## Values of mean nearest-neighbour distance, c-axis lattice thermal conductivity at 300 K and band gap across crystals of space group P4/mmm

Calculations with r2SCAN in VASP 6.6.1 give the mean nearest-neighbour distance, c-axis lattice thermal conductivity at 300 K and band gap of 6 crystals of space group P4/mmm, collected in the table. Mean atomic masses follow from the composition and are not outputs of the calculations.

<table>
<tr><th>crystal</th><th>mean nearest-neighbour distance (Å)</th><th>c-axis lattice thermal conductivity at 300 K (W/(m K))</th><th>band gap (eV)</th><th>mean atomic mass (u)</th></tr>
<tr><td>MgScNO</td><td>2.19</td><td>26.4</td><td>1.274</td><td>24.82</td></tr>
<tr><td>Mg3BN3</td><td>1.75</td><td>12.6</td><td>0.632</td><td>17.96</td></tr>
<tr><td>CsBe4P3</td><td>2.36</td><td>3.3</td><td>1.194</td><td>32.74</td></tr>
<tr><td>CaHgF4</td><td>2.37</td><td>2.9</td><td>2.997</td><td>52.78</td></tr>
<tr><td>CsMg4P3</td><td>2.71</td><td>1.2</td><td>1.753</td><td>40.38</td></tr>
<tr><td>CsCd4P3</td><td>2.80</td><td>0.5</td><td>0.772</td><td>84.43</td></tr>
</table>

At the extremes of c-axis lattice thermal conductivity at 300 K lie MgScNO, with 26.4 W/(m K), and CsCd4P3, with 0.5 W/(m K). A larger mean nearest-neighbour distance mostly goes with a lower c-axis lattice thermal conductivity at 300 K. The trend does not hold for MgScNO and Mg3BN3. Although the mean nearest-neighbour distance of MgScNO is larger (2.19 Å versus 1.75 Å), its c-axis lattice thermal conductivity at 300 K, 26.4 W/(m K), is higher than that of Mg3BN3, 12.6 W/(m K). A mean c-axis lattice thermal conductivity at 300 K of 1.7 W/(m K) is found for the 3 crystals that contain phosphorus, against 14.0 W/(m K) for all others.